## Table of minimum direct gap and mean nearest-neighbour distance for films with (001) faces

Entries: 8 films with (001) faces. For each, minimum direct gap and mean nearest-neighbour distance as calculated with PBEsol (VASP).

| crystal | crystal structure | film | minimum direct gap (eV) | mean nearest-neighbour distance (Å) |
|---|---|---|---|---|
| LiScTe4(001) | P2_1/c | 13.9 Å | 0.5 | 2.802 |
| SrMgS2(001) | – | 10 Å, Sr at the surface | 1.9 | 2.606 |
| K3SbS4(001) | I-43m | 15.3 Å | 2.1 | 2.647 |
| AgCl(001) | – | 11 Å, Ag at the surface | 2.2 | 2.692 |
| MgTa2O6(001) | P4_2/mnm | 9.2 Å | 2.6 | 1.888 |
| HfO2(001) | Pbca | 5.0 Å | 3.2 | 1.996 |
| ZrO2(001) | I4_1/amd | 5.3 Å | 3.7 | 2.067 |
| CsCl(001) | rock salt | 13.8 Å | 4.7 | 3.409 |

Of all entries, CsCl(001) has the largest mean nearest-neighbour distance and MgTa2O6(001) the smallest (3.409 Å and 1.888 Å). In this set, minimum direct gap does not follow mean nearest-neighbour distance in any clear way.